**Sheets that contain chlorine: band gap and electron affinity**

The table lists band gap and electron affinity for 11 sheets that contain chlorine. We compute every value with PBE0@PBE, running GPAW. The geometry comes from another method: we relax each crystal structure with PBE+D3(BJ) before computing anything else.

| crystal | form | band gap (eV) | electron affinity (eV) |
|---|---|---|---|
| LiBiCl4 | single layer | 4.6 | 3.9 |
| GaTeCl | 2 layers | 3.7 | 3.7 |
| CdCl2 | 3 layers | 5.7 | 3.6 |
| CdBiClO2 | 2 layers | 4.8 | 3.5 |
| AlGaCl6 | 2 layers | 6.0 | 3.2 |
| NbS2Cl2 | single layer | 3.3 | 3.1 |
| LiBiBr2Cl2 | single layer | 4.6 | 3.1 |
| ZnCdCl4 | single layer | 6.2 | 3.0 |
| MgCdCl4 | 2 layers | 6.3 | 3.0 |
| AlCl3 | 5 layers | 7.4 | 1.7 |
| MgCl2 | single layer | 8.2 | 1.4 |

The table shows a clear tendency. Crystals whose band gap is larger mostly have an electron affinity that is smaller. Take CdCl2 and NbS2Cl2. The band gap of CdCl2 is larger, 5.7 eV against 3.3 eV, but its electron affinity, 3.6 eV, is larger than that of NbS2Cl2, 3.1 eV. MgCl2 has the largest band gap in the table, 8.2 eV, and NbS2Cl2 has the smallest, 3.3 eV.